Here we collect the Fermi velocity and volume per atom of 15 crystals that contain tin. The values come from calculations with LDA, run in CP2K.

| crystal | structure | mean Fermi velocity (×10⁵ m/s) | volume per atom (Å³) |
|---|---|---|---|
| SnSbCl | P3m1 | 3.71 | 28.33 |
| CdSnSb2 | R3m | 4.81 | 33.41 |
| AgSn | R-3m | 13.08 | 20.64 |
| Ni2AgSn | Heusler | 6.38 | 13.75 |
| SnC | WC type | 8.70 | 13.87 |
| SnP | I4mm | 14.08 | 21.26 |
| Sn2TeSe | P4mm | 6.84 | 26.02 |
| SiSn | I-4m2 | 12.69 | 20.57 |
| TiNi2Sn | Heusler | 3.12 | 13.29 |
| SnAs | I4mm | 13.78 | 23.62 |
| Ti3Sn | Cu3Au type | 2.16 | 16.86 |
| Ge2Sn | P6/mmm | 13.19 | 20.73 |
| GeSnC2 | R3m | 4.67 | 13.44 |
| ZrSnS2 | R-3m | 5.65 | 21.19 |
| CdSnAs2 | R3m | 4.09 | 27.42 |

There is no clear trend between the volume per atom and the Fermi velocity among these crystals. SnP and ZrSnS2 have nearly the same volume per atom, 21.26 Å³ and 21.19 Å³. Their Fermi velocity differs clearly: 14.08 ×10⁵ m/s against 5.65 ×10⁵ m/s.